### Table of minimum direct gaps: crystals that contain beryllium

We calculated the minimum direct gaps of 11 crystals that contain beryllium with SCAN, using VASP 6.6.1. The results are collected in the table. The calculations used structures that had first been relaxed with r2SCAN. Mind that the mean atomic mass is not calculated here. It is fixed by the chemical formula.

```
crystal     structure  mean atomic mass (u)  minimum direct gap (eV)
Be2GeSnAs4        I-4                 63.63                      1.2
BeCd4Se5          I-4                 85.35                      1.4
NaBeAs       P6_3/mmc                 35.64                      1.9
Be5HgTe6           Cm                 84.27                      2.0
Zn4BeSe5          I-4                 66.54                      2.3
Mg4BeSe5          I-4                 50.11                      3.4
KBe2BBr2O3        R32                 30.64                      5.4
KBe2BH2O3         R32                 13.11                      5.6
KBe2BCl2O3        R32                 20.76                      6.3
KBe2BO3F2         R32                 17.10                      6.9
BeF2           P6_222                 15.67                      8.9
```

No crystal in the table exceeds the minimum direct gap of BeF2, which is 8.9 eV, and none falls below that of Be2GeSnAs4, which is 1.2 eV. If one sorts the crystals by minimum direct gap, the mean atomic mass mostly moves the other way: a larger minimum direct gap tends to come with a lower mean atomic mass. The tendency does not hold for Be5HgTe6 and Be2GeSnAs4. With 2.0 eV against 1.2 eV, Be5HgTe6 has the larger minimum direct gap, but with 84.27 u against 63.63 u, its mean atomic mass is higher. If we separate the 4 crystals that contain potassium from the rest, their mean minimum direct gap is 6.0 eV, against 3.0 eV for the rest.